For this exercise we calculated the minimum optical phonon frequency and elastic constant C11 of 12 crystals of space group F-43m that contain silicon with PET-OMat-S, using UPET 0.3.1, and collected the results in the table.

| crystal | min. optical phonon at Γ (cm⁻¹) | C11 (GPa) |
|---|---|---|
| MnNiRhSi | 134.7 | 147.11 |
| CoW2Si | 151.3 | 289.63 |
| SiGeO4 | -116.5 | 155.82 |
| Zr5SiN8 | 33.5 | 319.31 |
| BeFeNiSi | 274.7 | 309.01 |
| MnAlCoSi | 240.0 | 313.10 |
| Hf5SiN8 | 45.2 | 331.99 |
| Ti2CoSi | 186.8 | 203.72 |
| ZrSiO4 | 50.5 | 120.77 |
| ZnFeCoSi | 146.4 | 119.57 |
| SiGe5N8 | 143.5 | 378.36 |
| HfSiO4 | 41.9 | 127.03 |

The minimum optical phonon frequency ranges from -116.5 cm⁻¹ for SiGeO4 to 274.7 cm⁻¹ for BeFeNiSi. In this table the elastic constant C11 and the minimum optical phonon frequency show no clear relation to each other. Averaged over the 3 crystals that contain oxygen, the minimum optical phonon frequency is -8.0 cm⁻¹. For the remaining crystals the average is 150.7 cm⁻¹. Zr5SiN8 (319.31 GPa) and MnAlCoSi (313.10 GPa) are close in elastic constant C11, yet they stand well apart in minimum optical phonon frequency, at 33.5 cm⁻¹ and 240.0 cm⁻¹. Negative values in the phonon table are how imaginary frequencies are written. If a structure has one, we conclude that it is not stable in this form.